# Computed effective electron mass and band gap for a set of crystals that contain nitrogen

For 15 crystals that contain nitrogen, the effective electron mass and band gap were calculated with vdW-DF, using SIESTA 5.4.2. The results are gathered in the table below. These calculations start from structures that had been relaxed with PBEsol, not with the method used for the values themselves.

<table>
<tr><th>crystal</th><th>electron mass (mₑ)</th><th>band gap (eV)</th></tr>
<tr><td>YGa2BN4 (Pm)</td><td>0.23</td><td>1.5</td></tr>
<tr><td>AlGa2BN4 (Pm)</td><td>0.32</td><td>3.2</td></tr>
<tr><td>Mg2SiGeN4 (Pc)</td><td>0.31</td><td>3.7</td></tr>
<tr><td>Y2Sc3Al2InN8 (Pm)</td><td>0.36</td><td>0.8</td></tr>
<tr><td>ScInN2 (P3m1)</td><td>0.22</td><td>0.7</td></tr>
<tr><td>SiGeSn2N4 (Cm)</td><td>0.29</td><td>0.8</td></tr>
<tr><td>MgGe2SnN4 (Cm)</td><td>0.59</td><td>0.9</td></tr>
<tr><td>YSc2InN4 (Pmmm)</td><td>0.31</td><td>0.8</td></tr>
<tr><td>YScAlInN4 (Pm)</td><td>0.37</td><td>1.1</td></tr>
<tr><td>ScGa2BN4 (Pm)</td><td>0.29</td><td>2.7</td></tr>
<tr><td>Zn2SiGeN4 (Pc)</td><td>0.28</td><td>3.1</td></tr>
<tr><td>Ga2InBN4 (Pm)</td><td>0.21</td><td>1.5</td></tr>
<tr><td>LaCN2Cl (P2_1/m)</td><td>3.74</td><td>3.3</td></tr>
<tr><td>Hf2Si3GeN8 (Pm)</td><td>0.56</td><td>2.3</td></tr>
<tr><td>HfSi3GeSnN8 (Pm)</td><td>0.39</td><td>2.1</td></tr>
</table>

The band gap and the effective electron mass seem to vary independently of each other in this table. The effective electron mass ranges from 0.21 mₑ for Ga2InBN4 to 3.74 mₑ for LaCN2Cl.